**Computed maximum atomic spin moments of crystals of space group P2/m**

We compute the maximum atomic spin moments of 12 crystals of space group P2/m with LDA, using VASP, and collect the results in the table. Before these calculations, we relax the crystal structures with PBEsol. The formula alone fixes the mean atomic mass, so the calculations do not affect it.

| crystal | mean atomic mass (u) | max. spin moment of an atom (μB) |
|---|---|---|
| MnCrB8 | 19.3 | 0.35 |
| MnFeB8 | 19.7 | 0.48 |
| MnWB8 | 32.5 | 0.52 |
| MnMoB8 | 23.7 | 0.52 |
| Nb4MnC2S4 | 52.6 | 1.40 |
| MnFeCoNi | 57.1 | 1.67 |
| CrMoAs4 | 74.6 | 1.98 |
| MnFe5 | 55.7 | 2.06 |
| CrMoSb4 | 105.8 | 2.38 |
| Fe9CoPt2 | 79.3 | 2.62 |
| FeCoNiPd | 70.0 | 2.72 |
| FeCoNiPt | 92.1 | 2.77 |

A higher mean atomic mass tends to go with a larger maximum atomic spin moment in this set. One exception involves CrMoSb4 and FeCoNiPd. The mean atomic mass of CrMoSb4 is higher (105.8 u against 70.0 u), but its maximum atomic spin moment is smaller (2.38 μB against 2.72 μB). The maximum atomic spin moment ranges from 0.35 μB for MnCrB8 to 2.77 μB for FeCoNiPt.